For 7 crystals of space group Im-3m that contain oxygen, the effective electron mass and density were calculated with PBEsol using VASP, and the values are given below. The values of mean atomic mass were obtained from the formula, not from the calculations.

| crystal | electron mass (mₑ) | mean atomic mass (u) | density (g/cm³) |
|---|---|---|---|
| Ba4Zr3HfO12 | 0.47 | 59.67 | 6.776 |
| La3Al4BiO12 | 1.11 | 46.28 | 7.189 |
| MoTe3O12 | 0.31 | 41.92 | 5.153 |
| La3YAl4O12 | 0.50 | 40.28 | 6.351 |
| La3ScAl4O12 | 0.81 | 38.08 | 6.077 |
| LaY3Al4O12 | 0.47 | 35.28 | 5.780 |
| LaSc3Al4O12 | 0.65 | 28.68 | 4.888 |

The density ranges from 4.888 g/cm³ for LaSc3Al4O12 to 7.189 g/cm³ for La3Al4BiO12. Where the density is higher, the mean atomic mass is mostly higher too.

This tendency is not followed by La3ScAl4O12 and MoTe3O12. Although La3ScAl4O12 has the higher density (6.077 g/cm³, compared with 5.153 g/cm³ for MoTe3O12), its mean atomic mass of 38.08 u is lower than the 41.92 u of MoTe3O12. MoTe3O12 is the less dense of the two, although its atoms are heavier. This is explained by the room they take up: the volume per atom is 13.5 Å³ for MoTe3O12, against 10.4 Å³ for La3ScAl4O12. Since density is the mean atomic mass divided by the volume per atom, the larger volume outweighs the higher mass.